**Computed volume per atom and c-axis lattice thermal conductivity at 300 K for crystals of space group R-3m that contain sulfur**

This table covers 12 crystals of space group R-3m that contain sulfur. It shows the volume per atom and c-axis lattice thermal conductivity at 300 K of each. The values were computed with PET-OMAD-S, using UPET.

```
crystal  volume per atom (Å³)  c-axis lattice thermal conductivity at 300 K (W/(m K))
KYS2                     25.0                                                    2.76
NaInS2                   20.8                                                    1.67
RbScS2                   23.5                                                    3.28
KLaS2                    28.3                                                    1.59
Mg3ZnS4                  17.0                                                    2.13
RbYS2                    26.4                                                    3.00
YTlS2                    25.0                                                    1.10
CsInS2                   26.2                                                    1.71
InTlS2                   23.4                                                    1.10
KBiS2                    26.6                                                    1.31
RbBiS2                   28.0                                                    1.39
RbLuS2                   25.4                                                    2.46
```

The volume per atom does not follow the c-axis lattice thermal conductivity at 300 K in any clear way here. The largest volume per atom belongs to KLaS2, with 28.3 Å³. The smallest belongs to Mg3ZnS4, with 17.0 Å³.